Included here are 9 films with (11-20) faces, each with its work function, mean nearest-neighbour distance and surface energy. The calculations were carried out in the unnamed code at the PBE level.

```
crystal,crystal structure,film,work function (eV),mean nearest-neighbour distance (Å),surface energy (J/m²)
YAuGe(11-20),P6_3mc,4.5 Å,4.059,2.7758,1.13
CuBi(11-20),NiAs type,6.6 Å,4.320,2.6925,0.59
Al2AsP(11-20),R-3m,16.4 Å,4.667,2.5070,0.77
Nb2CN(11-20),R-3m,6.3 Å,3.777,2.0974,2.60
TiTaAlC(11-20),P6_3mc,7.7 Å,3.523,2.2604,2.71
TiNbAlC(11-20),P6_3mc,6.2 Å,3.353,2.2245,2.52
NiAs(11-20),NiAs type,9.1 Å,4.852,2.3608,0.87
ZnCuS2(11-20),P3m1,7.5 Å,5.803,2.2365,0.39
Si3SnC2(11-20),P3m1,5.3 Å,4.633,1.9500,0.70
```

There is a broad tendency for a higher surface energy to go with a smaller work function. NiAs(11-20) and CuBi(11-20) go against this tendency. The surface energy of NiAs(11-20) is higher (0.87 J/m² compared with 0.59 J/m²), but its work function, at 4.852 eV, is larger than the 4.320 eV of CuBi(11-20). Taking only the 4 crystals that contain carbon, the mean work function comes to 3.822 eV. The other crystals give a mean of 4.740 eV.